The table lists the mean nearest-neighbour distance and surface energy of 9 films with (010) faces that contain silicon, calculated with PET-MAD-S 1.6 in UPET.

<table>
<tr><th>crystal</th><th>crystal structure</th><th>film</th><th>mean nearest-neighbour distance (Å)</th><th>surface energy (J/m²)</th></tr>
<tr><td>SiO2(010)</td><td>Cc</td><td>8.8 Å</td><td>1.57</td><td>1.935</td></tr>
<tr><td>Pt2SiGe(010)</td><td>Pmc2_1</td><td>11.9 Å</td><td>2.40</td><td>1.767</td></tr>
<tr><td>TiPdSi2(010)</td><td>P2_1/m</td><td>5.3 Å</td><td>2.44</td><td>1.295</td></tr>
<tr><td>PdPtSiGe(010)</td><td>Pmc2_1</td><td>18.3 Å</td><td>2.45</td><td>1.593</td></tr>
<tr><td>W3Si5Ge(010)</td><td>Imm2</td><td>4.9 Å</td><td>2.50</td><td>2.842</td></tr>
<tr><td>HfSi(010)</td><td>Pnma</td><td>7.6 Å</td><td>2.54</td><td>2.052</td></tr>
<tr><td>ZrHfSi2(010)</td><td>Pmc2_1</td><td>15.9 Å</td><td>2.55</td><td>2.312</td></tr>
<tr><td>TiSi(010)</td><td>Cmmm</td><td>6.1 Å</td><td>2.62</td><td>1.290</td></tr>
<tr><td>Hf2SiSn(010)</td><td>P2_1/m</td><td>5.9 Å</td><td>2.65</td><td>1.521</td></tr>
</table>

The extremes of surface energy are W3Si5Ge(010) with 2.842 J/m² and TiSi(010) with 1.290 J/m². The mean nearest-neighbour distance and the surface energy appear unrelated for these crystals. W3Si5Ge(010) and HfSi(010) have nearly the same mean nearest-neighbour distance (2.50 Å and 2.54 Å) but clearly different surface energies (2.842 J/m² and 2.052 J/m²).